Calculated maximum atomic spin moment and gap between filled and empty levels for point defects in crystals that contain chlorine

This table collects calculated values for 6 point defects in crystals that contain chlorine. The properties shown are maximum atomic spin moment and gap between filled and empty levels, and every value comes from WC calculations in SIESTA 5.4.2.

| crystal | crystal structure | defect | max. spin moment of an atom (μB) | gap between filled and empty levels (eV) |
|---|---|---|---|---|
| CdCl2 | – | Cd vacancy, sheet, cell of 35 atoms | 0.249 | 0.00 |
| Sr2NCl | R-3m | C-doped, +1% biaxial strain in the (0001) plane, cell of 28 atoms | 0.585 | 0.18 |
| ZnGeCl6 | – | Zn vacancy, sheet, cell of 31 atoms | 0.248 | 0.06 |
| LiCl | Immm | Cl vacancy, −2% biaxial strain in the (110) plane, cell of 31 atoms | 0.125 | 1.11 |
| K2BrCl | P4/mmm | Cl vacancy, cell of 31 atoms | 0.132 | 0.10 |
| Rb2PbCl6 | Fm-3m | Rb vacancy, cell of 35 atoms | 0.041 | 0.00 |

Sorting the crystals by maximum atomic spin moment does not bring any order into the gap between filled and empty levels. In this table, the two properties are not clearly related.